## Films with (010) faces: band gap, ionisation energy and electron affinity

Here are 9 films with (010) faces with their band gap, ionisation energy and electron affinity, all calculated with LDA in SIESTA. I relaxed the crystal structures beforehand with PBE, a different method from the one behind these values.

| crystal | crystal structure | film | band gap (eV) | ionisation energy (eV) | electron affinity (eV) |
|---|---|---|---|---|---|
| ZrO2(010) | Pca2_1 | 10.2 Å | 3.096 | 7.14 | 4.04 |
| ZrTiPb2O6(010) | Amm2 | 12.0 Å | 2.385 | 5.46 | 3.07 |
| Cd2HgTe2Se(010) | Imm2 | 4.6 Å | 1.689 | 5.50 | 3.81 |
| Cs3ClO(010) | Pnma | 6.7 Å | 1.350 | 1.72 | 0.37 |
| AlGaTlP3(010) | Imm2 | 4.0 Å | 1.350 | 5.41 | 4.06 |
| GaAlSb2(010) | Cm | 4.4 Å | 1.210 | 5.06 | 3.85 |
| Ca4AsPI2(010) | C2/m | 6.5 Å | 0.641 | 3.29 | 2.65 |
| Ga3SbAs2(010) | Imm2 | 18.8 Å | 0.298 | 4.73 | 4.43 |
| AlGa2SbAs2(010) | Cm | 6.3 Å | 0.229 | 5.10 | 4.87 |

The ionisation energy is highest for ZrO2(010), at 7.14 eV, and lowest for Cs3ClO(010), at 1.72 eV. Crystals with a larger band gap mostly have a higher ionisation energy as well, though not without exception. Compare Cs3ClO(010) with AlGa2SbAs2(010). The band gap is 1.350 eV for Cs3ClO(010) and 0.229 eV for AlGa2SbAs2(010). The ionisation energy is 1.72 eV and 5.10 eV. So Cs3ClO(010) has the larger band gap and yet the lower ionisation energy.